# Films that contain antimony: mean nearest-neighbour distance, electron affinity, band gap and surface energy

For 14 films that contain antimony I computed the mean nearest-neighbour distance, electron affinity, band gap and surface energy with PBE in GPAW, and the results are collected in the table below.

```
crystal            crystal structure    film  mean nearest-neighbour distance (Å)  electron affinity (eV)  band gap (eV)  surface energy (J/m²)
Al2SbAs(11-20)                   R3m  12.7 Å                                2.526                   4.199          0.756                  0.552
Li3Sb(110)                     Fm-3m   9.3 Å                                2.718                   2.870          0.912                  0.521
AlGa2SbAs2(11-20)               P3m1  10.4 Å                                2.511                   4.124          0.751                  0.512
AlGa2Sb2As(11-20)               P3m1   6.5 Å                                2.581                   4.640          0.221                  0.505
Ga2SbAs(11-20)                   R3m   6.4 Å                                2.539                   4.614          0.183                  0.491
Ga5Sb4As(100)                   Imm2   6.5 Å                                2.609                   4.489          0.207                  0.481
Al2GaSbAs2(100)                I-4m2   4.2 Å                                2.471                   3.900          1.194                  0.476
Ga5Sb2As3(010)                    Cm   8.4 Å                                2.522                   3.907          0.881                  0.475
GaInSbAs(100)                   Pmm2   6.6 Å                                2.645                   4.471          0.147                  0.435
AlIn2SbAs2(11-20)               P3m1   6.6 Å                                2.604                   4.492          0.515                  0.429
In3SbAsP(010)                     Cm   8.9 Å                                2.626                   3.972          0.910                  0.421
In2SbP(11-20)                    R3m   6.7 Å                                2.638                   4.432          0.434                  0.419
InSb(10-10)                 wurtzite  12.1 Å                                2.835                   4.080          0.484                  0.306
BaCd2Sb2(10-11)                P-3m1   7.5 Å                                2.964                   3.108          0.674                  0.248
```

Crystals with a larger band gap tend to have a smaller electron affinity, though the trend is not strict. This does not hold for AlGa2Sb2As(11-20) and GaInSbAs(100): the band gap of AlGa2Sb2As(11-20) is larger (0.221 eV compared with 0.147 eV), but its electron affinity is larger, 4.640 eV against 4.471 eV. Looking at the electron affinity, the extremes are AlGa2Sb2As(11-20) at 4.640 eV and Li3Sb(110) at 2.870 eV.